VASP calculations with PBEsol supplied the work function, mean nearest-neighbour distance and surface energy of the 10 films that contain nickel tabulated below.

```
crystal           crystal structure    film  work function (eV)  mean nearest-neighbour distance (Å)  surface energy (J/m²)
LuYInNi2(010)                  Amm2   3.8 Å                 3.3                                 2.49                   1.46
LaNi2Si2(100)                I4/mmm   4.1 Å                 3.9                                 2.37                   1.61
ZrNiP2(100)                  P4/nmm   3.6 Å                 4.5                                 2.28                   1.69
Ni3Sn(100)                     Pmmn   6.3 Å                 4.9                                 2.53                   1.69
Al2NiPt(100)                 Pmn2_1   8.2 Å                 4.8                                 2.46                   1.84
NiPtGe2(010)                 Pmc2_1  11.9 Å                 4.8                                 2.39                   1.90
Al6NiPt2Ru3(010)               Cmmm  12.8 Å                 4.9                                 2.53                   1.96
Zr2Ni(101)                   I4/mcm  10.0 Å                 3.6                                 2.61                   1.96
NiPtSiGe(010)                Pmc2_1  17.7 Å                 4.8                                 2.34                   1.97
NiCu3(010)                     C2/m   7.5 Å                 4.5                                 2.42                   2.09
```

In this set, the work function does not follow the mean nearest-neighbour distance in any recognizable way.